Results for crystals of space group C2/m that contain fluorine: lattice parameter b, band gap and lattice parameter a

The table below contains 11 crystals of space group C2/m that contain fluorine, together with their lattice parameter b, band gap and lattice parameter a as calculated in the unnamed code with PBE.

| crystal | b (Å) | band gap (eV) | a (Å) |
|---|---|---|---|
| MnGa2FeF10 | 3.79 | 0.706 | 10.07 |
| Na2FeCoF6 | 3.09 | 0.000 | 10.37 |
| K2MgMnF6 | 3.23 | 2.456 | 11.33 |
| Na2CrFeF6 | 3.21 | 0.000 | 10.36 |
| K2CuF4 | 3.42 | 0.344 | 11.45 |
| K2MgSnF6 | 3.35 | 3.064 | 11.83 |
| K2MgFeF6 | 3.22 | 0.344 | 11.32 |
| K2AgF4 | 3.58 | 0.000 | 12.05 |
| MnAl2FeF10 | 3.63 | 0.646 | 9.88 |
| K2AuF4 | 3.64 | 0.000 | 12.47 |
| Na2MnFeF6 | 3.18 | 0.360 | 10.45 |

The lattice parameter a ranges from 9.88 Å for MnAl2FeF10 to 12.47 Å for K2AuF4. There is no clear tendency linking the band gap to the lattice parameter a here.

The 6 crystals that contain potassium have a mean lattice parameter a of 11.74 Å, while the others have a mean of 10.23 Å. The series K2CuF4 11.45 Å, K2AgF4 12.05 Å, K2AuF4 12.47 Å exchanges one element for the next heavier member of its group. At each step, the lattice parameter a becomes larger. For K2MgMnF6 and K2MgFeF6, the lattice parameter a is nearly equal (11.33 Å and 11.32 Å), while the band gap differs markedly (2.456 eV and 0.344 eV).

The band gaps from PBE are, in general, underestimates of the measured values.